Computed mean nearest-neighbour distances for a set of crystals that contain phosphorus

Calculated values of mean nearest-neighbour distances are reported here for 7 crystals that contain phosphorus. They were obtained with GPAW at the PBEsol level. We note that the mean atomic mass follows from the composition and was not computed.

```
crystal     structure  mean atomic mass (u)  mean nearest-neighbour distance (Å)
B2AsP           P-4m2                 31.88                                1.995
Al2AsP         Pmn2_1                 39.96                                2.392
In2AsP         P4/nmm                 83.88                                2.715
Cd4Ge4As7P        R3m                 80.97                                2.443
SbAs2P             Pm                 75.64                                2.488
Hf3P4           I-43d                 94.20                                2.652
SrCo2P2        I4/mmm                 53.49                                2.386
```

The mean atomic mass and the mean nearest-neighbour distance are positively correlated in this set, in that a higher mean atomic mass usually goes together with a larger mean nearest-neighbour distance. The trend does not hold for Cd4Ge4As7P and SbAs2P. The mean atomic mass is higher for Cd4Ge4As7P (80.97 u) than for SbAs2P (75.64 u), but the mean nearest-neighbour distance of Cd4Ge4As7P, 2.443 Å, is smaller than the 2.488 Å of SbAs2P. Across the table, the mean nearest-neighbour distance is largest for In2AsP (2.715 Å) and smallest for B2AsP (1.995 Å).